### Table of Debye temperature and maximum zone-centre phonon frequency without LO shift for crystals of space group Cm

This table gives calculated values of the Debye temperature and maximum zone-centre phonon frequency without LO shift for 11 crystals of space group Cm. The calculations were carried out with PET-OMAD-S in UPET.

```
crystal,elastic Debye temperature (K),"max. phonon at Γ, no LO shift (cm⁻¹)"
Y2GaN3,367.6,657
Al2InBiP2,276.8,428
In6SbAs3P2,234.7,307
AlIn2SbAs2,240.0,333
TaSi2Ge2C,286.2,812
ZrSi2Ge3,297.0,421
AlIn5As6,244.5,322
AlGa2In3N6,488.7,665
ZrNbV4,195.6,321
Al2In3SbN4,376.5,673
AlIn2As2N,302.4,668
```

In this set, AlGa2In3N6 stands at the top in Debye temperature, with 488.7 K, and ZrNbV4 at the bottom, with 195.6 K. Crystals with a higher Debye temperature tend to have a higher maximum zone-centre phonon frequency without LO shift as well, although the relation is not strict.

The comparison of Y2GaN3 with TaSi2Ge2C runs against this pattern. Although Y2GaN3 has a higher Debye temperature (367.6 K versus 286.2 K), its maximum zone-centre phonon frequency without LO shift of 657 cm⁻¹ is lower than that of TaSi2Ge2C (812 cm⁻¹). Although ZrSi2Ge3 and AlIn2As2N are almost equal in Debye temperature, at 297.0 K and 302.4 K, their maximum zone-centre phonon frequency without LO shift differs markedly: 421 cm⁻¹ against 668 cm⁻¹. The mean Debye temperature is 383.8 K among the 4 crystals that contain nitrogen and 253.5 K among those that do not.

Calculations of this kind do not show whether all of these crystals can be made, and some of them exist only on paper.